Listed here are 14 crystals of space group I4/mmm that contain germanium with their lattice parameter c and volume per atom, all calculated at the PBEsol level using SIESTA.

| crystal | c (Å) | volume per atom (Å³) |
|---|---|---|
| MoGe2 | 8.24 | 15.04 |
| WGe2 | 8.24 | 15.11 |
| RuGe2 | 8.27 | 14.98 |
| NbGe2 | 8.52 | 16.14 |
| NbGe3 | 9.16 | 17.17 |
| LaNi2Ge2 | 9.82 | 16.89 |
| CaRu2Ge2 | 10.00 | 17.90 |
| LaFe2Ge2 | 10.04 | 16.77 |
| LaCu2Ge2 | 10.07 | 17.67 |
| LaPd2Ge2 | 10.07 | 19.12 |
| SrCu2Ge2 | 10.19 | 18.28 |
| CaRh2Ge2 | 10.38 | 17.73 |
| SrZn2Ge2 | 10.64 | 19.93 |
| Sc2Ge2B | 12.63 | 18.32 |

Although their volumes per atom are close, at 18.28 Å³ for SrCu2Ge2 and 18.32 Å³ for Sc2Ge2B, the lattice parameters c differ clearly: 10.19 Å against 12.63 Å. The lattice parameter c generally follows the volume per atom: where one is larger, the other is usually larger. Not every pair fits. LaPd2Ge2 has a volume per atom of 19.12 Å³ and CaRh2Ge2 one of 17.73 Å³, yet the lattice parameter c of LaPd2Ge2 (10.07 Å) is smaller than that of CaRh2Ge2 (10.38 Å).